### Crystals of four elements, calculated volume per atom and maximum zone-centre phonon frequency without LO shift

The table lists volume per atom and maximum zone-centre phonon frequency without LO shift for 8 crystals of four elements, calculated with PET-OMat-S in UPET.

| crystal | structure | volume per atom (Å³) | max. phonon at Γ, no LO shift (cm⁻¹) |
|---|---|---|---|
| HfVIr2O8 | C222 | 12.6 | 767 |
| HfTaAlN3 | P3m1 | 10.4 | 642 |
| Sc2TiBiO6 | R3 | 12.7 | 601 |
| ZrHfTiN3 | I4mm | 11.3 | 597 |
| Be2HgTe2S | P3m1 | 23.7 | 573 |
| Hf2TaNbGe4 | Pmmm | 18.0 | 251 |
| CoNiPdRu | Pmmm | 12.8 | 235 |
| MnNi2Pd2Pt3 | Cmmm | 14.2 | 224 |

The volume per atom of Be2HgTe2S, 23.7 Å³, is the largest in the table. That of HfTaAlN3, 10.4 Å³, is the smallest. Maximum zone-centre phonon frequency without LO shift tends to be lower where volume per atom is larger. One exception: the volume per atom of Be2HgTe2S is larger than that of CoNiPdRu, 23.7 Å³ against 12.8 Å³, yet its maximum zone-centre phonon frequency without LO shift, 573 cm⁻¹, is higher than 235 cm⁻¹. HfVIr2O8 and CoNiPdRu differ little in volume per atom, 12.6 Å³ against 12.8 Å³, yet clearly in maximum zone-centre phonon frequency without LO shift, 767 cm⁻¹ against 235 cm⁻¹.